Below are 15 crystals of two elements. Their density of states near the Fermi level, volume per atom and minimum optical phonon frequency were computed at the WC level with SIESTA.

```
crystal              DOS within 0.2 eV of the Fermi level (states/eV per atom)  volume per atom (Å³)  min. optical phonon at Γ (cm⁻¹)
InSn (NiAs type)                                                           0.5                  28.7                             75.7
GaSn (NiAs type)                                                           0.4                  24.1                             87.1
NaGe2 (CdI2 type)                                                          0.5                  23.8                            113.5
AlSn (NiAs type)                                                           0.5                  23.6                             97.5
In2O (Pn-3m)                                                               0.6                  22.0                            -87.4
ScAl2 (cubic Laves)                                                        0.6                  17.9                            155.8
FeAu3 (Cu3Au type)                                                         1.4                  16.2                             91.5
Zn3Au (P-6m2)                                                              0.2                  14.8                             63.5
TiZn3 (Cu3Au type)                                                         0.8                  14.2                            176.6
FePd3 (Pmmm)                                                               0.7                  14.0                             95.4
NiSi2 (fluorite)                                                           0.3                  13.2                            312.4
ZrN (NiAs type)                                                            0.3                  11.9                            179.8
CoCu (R-3m)                                                                1.0                  11.0                            131.1
LiC6 (P6/mmm)                                                              0.2                   8.7                            205.4
AlB2 (P6/mmm)                                                              0.1                   8.6                            305.9
```

The volume per atom and the minimum optical phonon frequency are roughly opposed here. A larger volume per atom generally comes with a lower minimum optical phonon frequency. NaGe2 and Zn3Au run against this tendency. Although NaGe2 has the larger volume per atom (23.8 Å³, compared with 14.8 Å³ for Zn3Au), its minimum optical phonon frequency of 113.5 cm⁻¹ is higher than the 63.5 cm⁻¹ of Zn3Au. Look at the signs of the phonon frequencies in the table. A negative value marks an imaginary frequency. Such a frequency tells us that this form of the structure is not stable.